# Calculated minimum direct gaps for a set of crystals of space group C2/m

The following table presents the minimum direct gaps of 11 crystals of space group C2/m, as calculated with optB86b-vdW using VASP 6.6.1. The atomic positions and cell shapes were taken from earlier relaxations carried out with PBEsol. The mean atomic mass follows from the formula of each compound and is included for reference, not as a calculated result.

| crystal | mean atomic mass (u) | minimum direct gap (eV) |
|---|---|---|
| Y2ScAlN4 | 38 | 1.22 |
| CdSnO3 | 56 | 0.88 |
| NaN3 | 16 | 4.37 |
| Mg5Cd2O7 | 33 | 2.53 |
| Ga2O3 | 37 | 2.36 |
| Sc4AlN5 | 28 | 1.31 |
| HfCdO3 | 68 | 2.96 |
| Sc5GaN6 | 32 | 0.42 |
| ScAlN2 | 25 | 1.72 |
| Ba2GeSnF12 | 43 | 5.36 |
| CdSiO3 | 38 | 1.84 |

No evident connection between the mean atomic mass and the minimum direct gap can be discerned in these data. Among the crystals in the table, 4 contain scandium. Their mean minimum direct gap is 1.17 eV, compared with 2.90 eV for the remainder.